The band gap and lattice parameter a of the 15 crystals with the spinel structure that contain selenium in the following table are calculated values, obtained with PBE as implemented in VASP. The mean atomic mass is fixed by the formula of each crystal and is therefore not a calculated quantity.

| crystal | band gap (eV) | a (Å) | mean atomic mass (u) |
|---|---|---|---|
| Ga2CdSe4 | 0.00 | 11.1102 | 81 |
| Cr2CuSe4 | 0.00 | 10.4072 | 69 |
| LiMn2Se4 | 0.00 | 10.5761 | 62 |
| Mn2ZnSe4 | 0.00 | 10.6874 | 70 |
| Co2CuSe4 | 0.00 | 10.0287 | 71 |
| V2ZnSe4 | 0.00 | 10.6307 | 69 |
| ZnFe2Se4 | 0.00 | 10.2378 | 70 |
| Y2ZnSe4 | 0.25 | 11.5305 | 80 |
| Cr2CdSe4 | 0.38 | 10.8666 | 76 |
| Y2MnSe4 | 0.61 | 11.5970 | 78 |
| Y2CdSe4 | 0.62 | 11.8015 | 87 |
| MgCr2Se4 | 0.81 | 10.7564 | 63 |
| Y2MgSe4 | 1.32 | 11.6818 | 74 |
| ZnAl2Se4 | 1.36 | 10.6944 | 62 |
| CaY2Se4 | 2.16 | 12.0256 | 76 |

There is a general tendency for the lattice parameter a to be larger in crystals whose band gap is larger. This is not without exceptions. ZnAl2Se4, whose band gap of 1.36 eV is larger than that of Y2ZnSe4 (0.25 eV), has a lattice parameter a of 10.6944 Å, which is smaller than the 11.5305 Å of Y2ZnSe4. The lattice parameter a ranges from 10.0287 Å for Co2CuSe4 up to 12.0256 Å for CaY2Se4. Among the 5 crystals that contain yttrium, the lattice parameter a averages 11.7273 Å, whereas the others give a mean of 10.5996 Å.